Computed minimum direct gap and effective electron mass for sheets that contain sulfur

For 6 sheets that contain sulfur, the minimum direct gap and effective electron mass given here were obtained from optB86b-vdW calculations carried out with VASP 6.6.1. The calculations start from structures that had already been relaxed with PBE+D3(BJ).

\begin{tabular}{lrrr}
\hline
crystal & form & minimum direct gap (eV) & electron mass (mₑ) \\
\hline
SnS2 & 3 layers & 1.66 & 0.4 \\
HfS2 & 3 layers & 1.90 & 0.4 \\
MoS2 & 4 layers & 1.54 & 0.7 \\
Mo2Se3S & single layer & 1.58 & 0.6 \\
ZrS2 & 2 layers & 1.62 & 0.5 \\
MoSeS & single layer & 1.68 & 0.5 \\
\hline
\end{tabular}

Among the 3 crystals that contain molybdenum, the effective electron mass averages 0.6 mₑ, whereas the others give a mean of 0.4 mₑ. The minimum direct gap and the effective electron mass tend to move in opposite directions: where the minimum direct gap is larger, the effective electron mass is mostly smaller. The tendency does not hold for every pair. MoSeS has the larger minimum direct gap (1.68 eV against 1.66 eV for SnS2), yet its effective electron mass of 0.5 mₑ is larger than that of SnS2, at 0.4 mₑ.